Listed are 16 point defects in crystals that contain oxygen together with their change in volume per atom, gap between filled and empty levels and distance to the site's neighbours. The values were calculated in the unnamed code with HISS.

| crystal | crystal structure | defect | change in volume (%) | gap between filled and empty levels (eV) | mean distance to neighbours (Å) |
|---|---|---|---|---|---|
| GeO2 | P3_121 | 16.7% Se | 20.284 | 4.095 | 2.29 |
| SiO2 | rutile | 25% Se | 11.489 | 3.692 | 1.95 |
| Sr2TiO4 | I4/mmm | 5% Se | 4.419 | 3.467 | 2.56 |
| CaTiGeO5 | C2/c | Cl-doped, cell of 32 atoms | 3.855 | 2.947 | 2.16 |
| GaAgO2 | Pna2_1 | S-doped, cell of 32 atoms | 2.938 | 2.196 | 2.24 |
| YVO4 | I4_1/a | Ta-doped, cell of 24 atoms | 1.725 | 5.425 | 1.85 |
| Y2Si2O7 | P2_1/m | Sb-doped, cell of 44 atoms | 1.573 | 2.646 | 1.93 |
| SrO2 | Cmcm | 6.25% Ba | 1.317 | 5.369 | 2.63 |
| CdSiSnO5 | C2/c | Al-doped, cell of 32 atoms | 1.214 | 2.071 | 1.74 |
| ZnWO4 | P2/c | Hf-doped, cell of 24 atoms | 1.042 | 0.185 | 2.08 |
| Bi2SeO2 | I4/mmm | As-doped, cell of 45 atoms | 0.940 | 1.822 | 1.92 |
| ZnAl2O4 | spinel | Ga-doped, cell of 56 atoms | 0.578 | 7.121 | 1.96 |
| PbO2 | Pa-3 | N-doped, cell of 48 atoms | 0.397 | 0.619 | 2.19 |
| Mg3Nb6O11 | P-3m1 | Ta-doped, cell of 40 atoms | 0.051 | 1.593 | 2.10 |
| SrZrTeO6 | P312 | Ti-doped, cell of 54 atoms | -1.106 | 5.593 | 1.96 |
| ZrO2 | P2_1/c | 25% Ru | -2.329 | 2.890 | 2.14 |

The change in volume per atom does not appear to follow the distance to the site's neighbours in any systematic way for the crystals listed here. Although the distance to the site's neighbours of SiO2 with 25% Se (1.95 Å) is close to that of Ti-doped SrZrTeO6 (1.96 Å), their change in volume per atom values, 11.489 % and -1.106 %, are distinctly different.